### Calculated distance to the site's neighbours, gap between filled and empty levels and change in volume per atom for gallium-doped crystals that contain antimony

Listed below are 6 gallium-doped crystals that contain antimony with their distance to the site's neighbours, gap between filled and empty levels and change in volume per atom. All values were calculated with LDA in CP2K 2026.2.

| crystal | crystal structure | defect | mean distance to neighbours (Å) | gap between filled and empty levels (eV) | change in volume (%) |
|---|---|---|---|---|---|
| BSb | zinc blende | Ga-doped, cell of 54 atoms | 2.4574 | 0.676 | 1.9 |
| AlSb | zinc blende | Ga-doped, cell of 54 atoms | 2.6326 | 1.067 | -0.1 |
| Al2SbAs | C222 | Ga-doped, cell of 24 atoms | 2.5397 | 1.055 | -0.1 |
| Al3BiSbAs | P3m1 | Ga-doped, cell of 24 atoms | 2.5694 | 0.075 | -0.1 |
| GeSb2Te2Se2 | R3m | Ga-doped, cell of 28 atoms | 2.8819 | 0.000 | -0.5 |
| GeBiSbTe4 | R3m | Ga-doped, cell of 28 atoms | 2.8053 | 0.000 | -0.5 |

A tendency can be seen for the gap between filled and empty levels to be larger where the change in volume per atom is larger. This does not hold for Ga-doped BSb and Ga-doped AlSb. The change in volume per atom of Ga-doped BSb is larger (1.9 % against -0.1 %), but its gap between filled and empty levels is smaller, at 0.676 eV against 1.067 eV. The 3 crystals that contain aluminium have a mean gap between filled and empty levels of 0.732 eV, and the others one of 0.225 eV.